Volume per atom, maximum atomic spin moment and formation energy computed for crystals of space group Cmce

For 12 crystals of space group Cmce, the table reports the volume per atom, maximum atomic spin moment and formation energy, computed at the PBE level in VASP 6.6.1. The mean atomic mass is determined by the formula and is therefore independent of the method used.

| crystal | volume per atom (Å³) | max. spin moment of an atom (μB) | mean atomic mass (u) | formation energy (eV/atom) |
|---|---|---|---|---|
| K3Mn2Tl | 39.8 | 3.93 | 71.9 | 0.53 |
| Sr3VBi2Sb | 36.2 | 2.01 | 121.9 | -0.61 |
| TiVPb3 | 22.6 | 1.09 | 144.1 | 0.18 |
| Y3FeAs3 | 22.6 | 1.96 | 78.2 | -1.13 |
| Mn2Sn2Pb | 21.2 | 3.30 | 110.9 | 0.19 |
| Mn2GeSn2 | 17.9 | 2.82 | 84.0 | 0.06 |
| Cr2AlSn2 | 17.5 | 2.02 | 73.7 | 0.12 |
| Fe2SiSn2 | 16.3 | 1.96 | 75.4 | 0.09 |
| MnRuSi2Ge2 | 14.8 | 1.57 | 59.6 | -0.18 |
| VGa2NiMo | 14.5 | 0.00 | 69.0 | -0.02 |
| CoOsSi4 | 13.8 | 0.00 | 60.3 | -0.35 |
| Ta2Ni3P4 | 13.0 | 0.00 | 73.5 | -0.41 |

In general, a larger maximum atomic spin moment is accompanied by a larger volume per atom, with some exceptions. One case that departs from this is Cr2AlSn2, whose maximum atomic spin moment of 2.02 μB exceeds the 1.09 μB of TiVPb3, while its volume per atom of 17.5 Å³ is smaller than the 22.6 Å³ of TiVPb3. Another exception is found for Mn2Sn2Pb and Sr3VBi2Sb. Of the two, Mn2Sn2Pb has the larger maximum atomic spin moment, at 3.30 μB against 2.01 μB, while its volume per atom (21.2 Å³) is smaller than that of Sr3VBi2Sb (36.2 Å³).